A table of electron affinity and minimum direct gap for films with (11-20) faces that contain oxygen

Using Quantum ESPRESSO with PBEsol, we calculated the electron affinity and minimum direct gap of 15 films with (11-20) faces that contain oxygen. The results are tabulated here.

| crystal | crystal structure | film | electron affinity (eV) | minimum direct gap (eV) |
|---|---|---|---|---|
| LiNbO3(11-20) | R-3 | 5.2 Å | 3.5 | 3.737 |
| Al2O3(11-20) | R-3 | 4.8 Å | 3.5 | 3.564 |
| MgBeO2(11-20) | P3m1 | 13.5 Å | 1.7 | 3.562 |
| ScZnAlO4(11-20) | R3m | 6.4 Å | 3.0 | 3.207 |
| Li2TaNbO6(11-20) | R-3 | 7.7 Å | 4.2 | 2.808 |
| LiGaO2(11-20) | R-3m | 8.7 Å | 3.3 | 2.682 |
| La2SO2(11-20) | P-3m1 | 8.0 Å | 1.7 | 2.676 |
| MgZnO2(11-20) | – | 8 Å, Zn at the surface | 3.6 | 2.047 |
| TaAgO3(11-20) | R-3c | 8.2 Å | 4.0 | 1.900 |
| MgGaInO4(11-20) | R3m | 8.4 Å | 4.2 | 1.818 |
| AlGaHgO4(11-20) | R3m | 6.3 Å | 4.9 | 1.731 |
| SrGeTeO6(11-20) | P312 | 10.2 Å | 5.1 | 1.730 |
| LiInO2(11-20) | R-3m | 9.5 Å | 3.9 | 1.653 |
| La2ZnNiO6(11-20) | R-3 | 11.0 Å | 5.5 | 0.554 |
| Al2CO(11-20) | R3m | 6.5 Å | 4.7 | 0.317 |

The data show a tendency for minimum direct gap to be smaller where electron affinity is larger. An exception is LiNbO3(11-20), whose electron affinity of 3.5 eV exceeds that of La2SO2(11-20) (1.7 eV), yet whose minimum direct gap (3.737 eV) is larger than that of La2SO2(11-20) (2.676 eV).